### Crystals of space group Imm2 and their calculated formation energy, density of states near the Fermi level and volume per atom

The table lists the formation energy, density of states near the Fermi level and volume per atom of 9 crystals of space group Imm2, as calculated with r2SCAN in VASP 6.6.1.

```json
[
  {"crystal": "Ga2In3AsN4", "formation energy (eV/atom)": -0.174, "DOS within 0.2 eV of the Fermi level (states/eV per atom)": 0.1, "volume per atom (Å³)": 15.794},
  {"crystal": "NbWMoSi6", "formation energy (eV/atom)": -0.396, "DOS within 0.2 eV of the Fermi level (states/eV per atom)": 0.2, "volume per atom (Å³)": 13.785},
  {"crystal": "TiTaVB3", "formation energy (eV/atom)": -0.535, "DOS within 0.2 eV of the Fermi level (states/eV per atom)": 0.3, "volume per atom (Å³)": 11.151},
  {"crystal": "GaSb2AsP2", "formation energy (eV/atom)": 0.190, "DOS within 0.2 eV of the Fermi level (states/eV per atom)": 0.3, "volume per atom (Å³)": 26.317},
  {"crystal": "CoNiMoSi6", "formation energy (eV/atom)": -0.212, "DOS within 0.2 eV of the Fermi level (states/eV per atom)": 0.3, "volume per atom (Å³)": 13.711},
  {"crystal": "Al3Sb2As4P", "formation energy (eV/atom)": -0.108, "DOS within 0.2 eV of the Fermi level (states/eV per atom)": 0.3, "volume per atom (Å³)": 26.267},
  {"crystal": "Ta3WN2", "formation energy (eV/atom)": -0.782, "DOS within 0.2 eV of the Fermi level (states/eV per atom)": 0.4, "volume per atom (Å³)": 12.881},
  {"crystal": "ZrHfW2Mo2", "formation energy (eV/atom)": -0.156, "DOS within 0.2 eV of the Fermi level (states/eV per atom)": 0.4, "volume per atom (Å³)": 18.240},
  {"crystal": "WMo3N2", "formation energy (eV/atom)": -0.295, "DOS within 0.2 eV of the Fermi level (states/eV per atom)": 0.5, "volume per atom (Å³)": 12.145}
]
```

Crystals with a larger volume per atom tend to have a higher formation energy as well. This tendency is not followed by NbWMoSi6 and CoNiMoSi6. Although NbWMoSi6 has the larger volume per atom (13.785 Å³ against 13.711 Å³), its formation energy is lower (-0.396 eV/atom against -0.212 eV/atom).

The volume per atom ranges from 11.151 Å³ for TiTaVB3 to 26.317 Å³ for GaSb2AsP2. A mean volume per atom of 22.793 Å³ is found for the 3 crystals that contain arsenic, compared with 13.652 Å³ for the remainder.